Here we present shear modulus and volume per atom for 12 crystals that contain arsenic, all calculated with r2SCAN in the unnamed plane-wave code.

\begin{tabular}{lrr}
\hline
crystal & shear modulus (GPa) & volume per atom (Å³) \\
\hline
AlInAs2 (I-42d) & 36 & 25.441 \\
AlGa5SbAs5 (P3m1) & 44 & 23.755 \\
Al4SbAs3 (P-43m) & 41 & 24.440 \\
Ga2AsP (Pmn2\_1) & 52 & 21.449 \\
Al2Ga2SbAs2P (P2) & 44 & 23.675 \\
AlGaInAs3 (P6\_3mc) & 38 & 24.650 \\
Al3In3Sb2AsP3 (Pmm2) & 35 & 26.076 \\
Ga4Sb3As (P-43m) & 37 & 27.257 \\
Al5Ga3As4P4 (Cm) & 46 & 22.140 \\
CdAsP (I2\_12\_12\_1) & 25 & 23.863 \\
WSiAs (P4/nmm) & 86 & 15.432 \\
La5As4P (Immm) & 44 & 29.438 \\
\hline
\end{tabular}

La5As4P shows the largest volume per atom in the table, at 29.438 Å³, while WSiAs shows the smallest, at 15.432 Å³. As a general tendency, the volume per atom is smaller in crystals whose shear modulus is higher. The trend does not hold for La5As4P and CdAsP. Although La5As4P has the higher shear modulus (44 GPa versus 25 GPa), its volume per atom of 29.438 Å³ is larger than the 23.863 Å³ of CdAsP. Not all of these crystals are known to be makeable, since calculations of this kind cannot show that, and some exist only on paper.